This table contains 10 crystals of space group P-42m together with their elastic constant C12 and volume per atom, each calculated with MACE-MPA-0 as implemented in MACE 0.3.16.

```
crystal,C12 (GPa),volume per atom (Å³)
Si14GePb,58,21.66
AlIn6BN8,108,13.50
AlGaIn2As4,49,26.58
ZrHf2MoO8,130,11.33
Ga2FeTe4,26,31.24
Au8SO3,73,19.48
Hf2TiNbO8,191,10.84
Sc2Ga5InN8,102,12.88
AlGaB2N4,180,8.34
Zr2HfTiSe8,56,23.68
```

Among the listed crystals, the elastic constant C12 is highest for Hf2TiNbO8 (191 GPa) and lowest for Ga2FeTe4 (26 GPa). Crystals with a larger volume per atom tend to have a lower elastic constant C12, although not without exception. An exception is AlIn6BN8: its volume per atom is larger than that of Sc2Ga5InN8 (13.50 Å³ against 12.88 Å³), yet its elastic constant C12 is higher (108 GPa against 102 GPa). A mean elastic constant C12 of 131 GPa is found for the 3 crystals that contain oxygen, and one of 83 GPa for the rest.